**Calculated density, band gap and volume per atom: crystals of space group P-43m**

The table lists density, band gap and volume per atom for 10 crystals of space group P-43m, calculated with PBEsol in GPAW 26.7.0. Mean atomic masses are taken from the formulas, not from the calculations.

| crystal | density (g/cm³) | band gap (eV) | mean atomic mass (u) | volume per atom (Å³) |
|---|---|---|---|---|
| LiAlH4 | 1.0 | 3.615 | 6.33 | 10.7 |
| Y3GaN4 | 5.0 | 0.392 | 49.06 | 16.2 |
| Zn4S3O | 4.5 | 1.001 | 46.71 | 17.1 |
| GeSn4C3 | 6.5 | 0.000 | 72.94 | 18.6 |
| Cu3BiS4 | 5.5 | 0.000 | 65.98 | 19.9 |
| TaCu3S4 | 5.1 | 1.875 | 62.48 | 20.2 |
| Ti3SiGe4 | 4.0 | 0.000 | 57.78 | 23.7 |
| Cd3HgS4 | 5.6 | 0.603 | 83.26 | 24.9 |
| Hf3Ge4Sn | 7.0 | 0.000 | 118.09 | 28.2 |
| In4Sb3As | 5.7 | 0.000 | 112.44 | 32.7 |

- The largest volume per atom belongs to In4Sb3As, at 32.7 Å³. The smallest belongs to LiAlH4, at 10.7 Å³.
- In most cases, the larger the volume per atom, the higher the mean atomic mass.
- Ti3SiGe4 and GeSn4C3 depart from this. The volume per atom of Ti3SiGe4 is larger (23.7 Å³ against 18.6 Å³), but its mean atomic mass is lower (57.78 u against 72.94 u).

Band gaps from PBEsol are usually underestimated relative to measurement.